The values in the table were not taken from experiment but calculated with PBEsol in VASP: they gave the formation energy, volume per atom and band gap of 11 crystals that contain gallium. We obtained the mean atomic mass from the formula of each crystal, not from the calculations.

\begin{tabular}{lrrrrr}
\hline
crystal & structure & formation energy (eV/atom) & volume per atom (Å³) & mean atomic mass (u) & band gap (eV) \\
\hline
Al5Ga3C2O8 & P1 & -1.98 & 12.95 & 28 & 3.42 \\
Al6GaP7 & Cm & -0.55 & 20.42 & 32 & 1.45 \\
Ga4N3F3 & C2 & -1.18 & 10.77 & 38 & 1.29 \\
YGa3O6 & R3 & -2.34 & 10.68 & 39 & 2.87 \\
YGaO3 & R-3c & -2.79 & 10.93 & 41 & 4.08 \\
AlGa3S6 & R3 & -0.70 & 17.73 & 43 & 1.09 \\
AlGa3AsP3 & P3m1 & -0.41 & 20.81 & 50 & 1.01 \\
Y2GaInN4 & P2/m & -0.89 & 12.63 & 52 & 1.60 \\
Ga3InB2As6 & P3m1 & 0.04 & 20.38 & 66 & 0.00 \\
Ga2In3AsP4 & Imm2 & -0.25 & 23.70 & 68 & 0.52 \\
GaIn2SbAsP & Pc & -0.12 & 27.41 & 88 & 0.00 \\
\hline
\end{tabular}

The 3 crystals that contain oxygen had a mean band gap of 3.46 eV, against 0.87 eV for the rest. Crystals with a larger band gap mostly had a lower formation energy, though the tendency was not strict. Comparing Al5Ga3C2O8 with YGa3O6 gave a counterexample. The band gap of Al5Ga3C2O8, 3.42 eV, was larger than that of YGa3O6, 2.87 eV, whereas its formation energy, -1.98 eV/atom, was higher than the -2.34 eV/atom found for YGa3O6. Whether all of these crystals can actually be made was not settled by the calculations, and some of them exist only on paper.